Listed are 12 crystals of space group Pmm2 together with their density of states near the Fermi level and formation energy. The values were calculated in VASP with PBEsol. While the other quantities are calculated, the mean atomic mass is fixed by the chemical formula.

| crystal | mean atomic mass (u) | DOS within 0.2 eV of the Fermi level (states/eV per atom) | formation energy (eV/atom) |
|---|---|---|---|
| KGaSO | 39.22 | 0.08 | -1.254 |
| ZrNbGe2O6 | 42.54 | 0.22 | -2.123 |
| Ba2VCoO6 | 48.05 | 0.28 | -2.336 |
| Ni2SiGe | 54.53 | 0.31 | -0.389 |
| KAlTeS | 56.44 | 0.04 | -0.829 |
| TaVSi2 | 72.02 | 0.51 | -0.377 |
| TiPbTeO2 | 82.93 | 0.11 | -1.525 |
| Cu2AgSn | 88.42 | 0.28 | 0.030 |
| ZnHg3TeS3 | 111.37 | 0.39 | -0.106 |
| Al2Cd3Pt3 | 122.05 | 0.32 | -0.325 |
| NiAu2Pd3Sn2 | 126.16 | 0.49 | -0.285 |
| Zn3Pt3Sb2 | 128.11 | 0.39 | -0.184 |

In general, a higher mean atomic mass goes together with a higher formation energy in this set, although the relation is not strict. TiPbTeO2 and Ni2SiGe illustrate that the relation is not strict: TiPbTeO2 has the higher mean atomic mass of the two (82.93 u against 54.53 u), yet the lower formation energy (-1.525 eV/atom against -0.389 eV/atom). NiAu2Pd3Sn2 and Cu2AgSn likewise depart from the tendency: NiAu2Pd3Sn2 has the higher mean atomic mass (126.16 u against 88.42 u), but its formation energy of -0.285 eV/atom is lower than that of Cu2AgSn, which is 0.030 eV/atom.

Such calculations leave open whether all of these crystals are accessible in practice. Some of them exist only as theoretical structures.